**Crystals of space group P3m1: calculated elastic constant C12 and elastic constant C33**

We calculate the elastic constant C12 and elastic constant C33 of 12 crystals of space group P3m1 with PET-OMat-S, using UPET, and collect the results in the table below. The column with the mean atomic mass follows from the formula and does not depend on the calculations.

```
crystal	mean atomic mass (u)	C12 (GPa)	C33 (GPa)
ZrHfTi4N6	45	147.7	424.0
Zn5NiO6	40	116.1	176.3
TiNb2MoN4	48	158.9	705.7
CuPtIr	150	169.5	342.8
Y2AsN	67	53.5	128.2
MgSiN2	20	96.9	316.1
Ni2CuPt	94	148.7	307.1
Co2RuMo3Si3	66	155.1	286.1
Al6AsN5	26	95.8	114.4
Al2NiRh	54	89.6	317.9
MnCrBiP	87	50.9	132.7
Mg6TeSeS4	40	38.2	80.9
```

In general, a higher elastic constant C12 goes with a higher elastic constant C33 in this table. Zn5NiO6 and Al2NiRh go against the tendency. The elastic constant C12 of Zn5NiO6 is higher (116.1 GPa, compared with 89.6 GPa), and still its elastic constant C33 is lower: 176.3 GPa compared with 317.9 GPa.